Below are calculated minimum direct gaps for 12 crystals of two elements. The method throughout is r2SCAN, and the code is VASP 6.6.1. Before these calculations, all structures had been relaxed with PBEsol. Unlike the other columns, the mean atomic mass is simply worked out from the formula.

| crystal | structure | minimum direct gap (eV) | mean atomic mass (u) |
|---|---|---|---|
| LuF3 | P-3m1 | 8.65 | 58 |
| ZrO2 | C2/m | 5.21 | 41 |
| CsI | rock salt | 4.58 | 130 |
| Ge3N4 | P31c | 2.83 | 39 |
| SnO2 | Fddd | 2.70 | 50 |
| GeO2 | Pbcn | 2.59 | 35 |
| TiS2 | I-42d | 1.97 | 37 |
| OsS2 | Pnnm | 0.75 | 85 |
| Rh3O4 | Fd-3m | 0.64 | 53 |
| Ru2Si3 | P-4c2 | 0.47 | 57 |
| Ir2Se3 | Pbcn | 0.33 | 124 |
| Ag2O | Pn-3m | 0.29 | 77 |

In this table, the mean atomic mass and the minimum direct gap show no clear relation to each other.